For each of 6 crystals that contain iodine, band gap and effective hole mass are given. These were obtained with LDA, run in CP2K 2026.2. A separate PBE relaxation preceded these calculations.

| crystal | structure | band gap (eV) | hole mass (mₑ) |
|---|---|---|---|
| NaAlAsI | Fmmm | 0.906 | 0.9 |
| CaMnI2F2 | R-3m | 1.749 | 1.9 |
| MgI2O6 | P2_1 | 3.176 | 2.1 |
| Tl2SnPbICl5 | Pmmm | 0.899 | 0.1 |
| K2SnPbICl5 | Pmmm | 0.922 | 0.1 |
| Tl3ICl2 | P-6m2 | 1.869 | 0.4 |

At 3.176 eV, the band gap of MgI2O6 is the largest in the table. The smallest is that of Tl2SnPbICl5, at 0.899 eV. A larger effective hole mass mostly goes with a larger band gap here. Against this trend, the band gap of NaAlAsI (0.906 eV) is smaller than that of K2SnPbICl5 (0.922 eV), even though the effective hole mass of NaAlAsI (0.9 mₑ) is larger than that of K2SnPbICl5 (0.1 mₑ).